Calculated ionisation energy, electron affinity and minimum direct gap for films that contain gallium

We start from 6 films that contain gallium. For each of them the table gives the ionisation energy, electron affinity and minimum direct gap, calculated at the PBEsol level with GPAW 26.7.0. Before the calculations, all structures were relaxed with a different method, HSE06.

| crystal | crystal structure | film | ionisation energy (eV) | electron affinity (eV) | minimum direct gap (eV) |
|---|---|---|---|---|---|
| TaGaO4(010) | P2/c | 11.2 Å | 7.5 | 4.50 | 3.00 |
| GaHO2(010) | Pnma | 4.5 Å | 8.3 | 5.40 | 2.98 |
| Ga2In2Te5S(010) | Cm | 8.3 Å | 5.1 | 3.84 | 1.31 |
| GaCdSbSe(11-20) | R3m | 6.5 Å | 5.1 | 4.19 | 1.08 |
| ScGaN2(10-10) | R-3m | 5.4 Å | 3.7 | 2.66 | 0.99 |
| Al4GaAsP4(010) | Cm | 5.8 Å | 5.4 | 5.05 | 0.54 |

The electron affinity is largest for GaHO2(010), at 5.40 eV, and smallest for ScGaN2(10-10), at 2.66 eV. In most cases, the crystal with the higher ionisation energy also has the larger electron affinity. The tendency does not hold for TaGaO4(010) and Al4GaAsP4(010). The ionisation energy of TaGaO4(010) is higher, 7.5 eV against 5.4 eV, but its electron affinity, 4.50 eV, is smaller than that of Al4GaAsP4(010), 5.05 eV.